For 11 crystals that contain iridium, we calculated the Fermi velocity and density of states near the Fermi level with optB88-vdW, using SIESTA 5.4.2. The results are collected in the table below. All structures were first relaxed with PBEsol and then used as they were. The mean atomic mass is listed for reference and follows from the formula, not from any calculation.

```
crystal,mean Fermi velocity (×10⁵ m/s),mean atomic mass (u),DOS within 0.2 eV of the Fermi level (states/eV per atom)
Co2AgIr (Pmm2),2.41,104,1.1
Ga2IrRu (Heusler),7.85,108,0.3
LiGa2Ir (Heusler),8.17,85,0.4
CdCoIrSi (P4mm),3.86,98,0.5
MnGa2Ir (P4/mmm),5.65,97,0.4
VIr3 (I4/mmm),4.22,157,0.7
CoIr2Ru (Cm),3.34,136,1.3
LiIr3 (Imm2),4.51,146,0.7
Ga2CuIr (Heusler),8.00,99,0.4
PtIrSi (half-Heusler),10.49,138,0.3
Co2RhIr (Cm),3.11,103,1.5
```

As a rule, the Fermi velocity tends to be lower where the density of states near the Fermi level is higher. Compare LiGa2Ir and Ga2IrRu: LiGa2Ir has a higher density of states near the Fermi level, 0.4 states/eV per atom against 0.3 states/eV per atom, and still its Fermi velocity of 8.17 ×10⁵ m/s is higher than the 7.85 ×10⁵ m/s of Ga2IrRu.

For the 4 entries that contain cobalt, the Fermi velocity averages 3.18 ×10⁵ m/s. The remaining entries average 6.98 ×10⁵ m/s. The Fermi velocity ranges from 2.41 ×10⁵ m/s for Co2AgIr to 10.49 ×10⁵ m/s for PtIrSi.